### Table of minimum direct gap, ionisation energy and electron affinity for films with (11-20) faces

This table contains 11 films with (11-20) faces together with their minimum direct gap, ionisation energy and electron affinity, each calculated with PBE+rVV10L as implemented in VASP. The structures used in these calculations had previously been relaxed with PBEsol.

| crystal | crystal structure | film | minimum direct gap (eV) | ionisation energy (eV) | electron affinity (eV) |
|---|---|---|---|---|---|
| SrMg4PbC2O2(11-20) | – | 8 Å, Pb at the surface | 0.528 | 3.930 | 3.402 |
| ZrSiC2(11-20) | R3m | 6.6 Å | 0.890 | 3.683 | 2.941 |
| Ge(11-20) | P6_3/mmc | 10.0 Å, H-capped | 1.228 | 4.479 | 3.444 |
| MgTiBi2O6(11-20) | R-3 | 11.3 Å | 2.212 | 5.687 | 3.717 |
| MgSnN2(11-20) | R3m | 6.8 Å | 0.424 | 5.100 | 4.680 |
| Pb2SeS(11-20) | P3m1 | 10.1 Å | 1.420 | 4.397 | 2.977 |
| BeGeAs2(11-20) | R3m | 7.6 Å | 0.658 | 4.965 | 4.742 |
| SiC3(11-20) | R3m | 5.6 Å | 0.488 | 5.115 | 4.657 |
| PtTeS(11-20) | P3m1 | 3.8 Å | 0.959 | 4.556 | 3.897 |
| Sn3Te2Se(11-20) | P-3m1 | 8.7 Å | 0.565 | 4.469 | 4.026 |
| InAlN2(11-20) | P3m1 | 9.9 Å | 1.022 | 5.341 | 4.319 |

- Crystals with a higher ionisation energy tend to have a larger electron affinity, although not without exception.
- MgTiBi2O6(11-20) and BeGeAs2(11-20) do not follow this trend. MgTiBi2O6(11-20) has the higher ionisation energy (5.687 eV against 4.965 eV), but its electron affinity is smaller (3.717 eV against 4.742 eV).
- BeGeAs2(11-20) has the largest electron affinity of all entries, 4.742 eV, while ZrSiC2(11-20) has the smallest electron affinity, 2.941 eV.
- For Pb2SeS(11-20) and Sn3Te2Se(11-20), the ionisation energy differs only slightly (4.397 eV against 4.469 eV), whereas the electron affinity differs considerably (2.977 eV against 4.026 eV).